## Band gaps for a set of crystals of space group Amm2

The following table collects the calculated band gaps of 6 crystals of space group Amm2. The calculations were carried out in VASP at the HSE06 level. The geometries on which these values rest were obtained by relaxation with PBE+D3(BJ). The column of mean atomic masses does not derive from the calculations. It follows from the composition given by the formula.

```
crystal     mean atomic mass (u)  band gap (eV)
MoGeN2F4                    34.1          3.985
MoGeAs2F4                   49.3          1.524
Zr2HfTiS8                   55.4          1.671
Ru2Br5Cl                    79.6          0.000
Bi4BrCl3O4                  90.5          3.404
Ir2Br5Cl                   102.4          2.496
```

For the crystals in the table, the band gap does not follow the mean atomic mass in any evident way. With respect to the band gap, the extremes are MoGeN2F4 at 3.985 eV and Ru2Br5Cl at 0.000 eV.